**Calculated minimum direct gap and surface energy for films with (110) faces**

For 10 films with (110) faces I calculated the minimum direct gap and surface energy with LDA, using SIESTA, and collected the results in the table below.

| crystal | crystal structure | film | minimum direct gap (eV) | surface energy (J/m²) |
|---|---|---|---|---|
| InAlN2(110) | I-42d | 6.6 Å | 1.451 | 2.202 |
| ScAlN2(110) | P4/mmm | 8.5 Å | 1.167 | 1.395 |
| NaH(110) | rock salt | 11.9 Å | 3.354 | 0.596 |
| LiTeH(110) | Pmc2_1 | 11.2 Å | 1.972 | 0.235 |
| SnO2(110) | rutile | 10.1 Å | 0.608 | 1.406 |
| CaH2(110) | fluorite | 5.7 Å | 1.087 | 0.781 |
| CdS(110) | zinc blende | 10.3 Å | 1.695 | 0.605 |
| GaSb(110) | zinc blende | 17.1 Å | 0.576 | 0.673 |
| GeSnSe2(110) | Cmc2_1 | 4.2 Å | 1.552 | 0.341 |
| ZnTe(110) | zinc blende | 13.1 Å | 1.830 | 0.476 |

As a rough rule, crystals with a higher surface energy here tend to have a smaller minimum direct gap, though not in every case. For InAlN2(110) and GaSb(110), the surface energy is 2.202 J/m² and 0.673 J/m², and the minimum direct gap is 1.451 eV and 0.576 eV. Here the crystal with the higher surface energy has the larger minimum direct gap, against the tendency.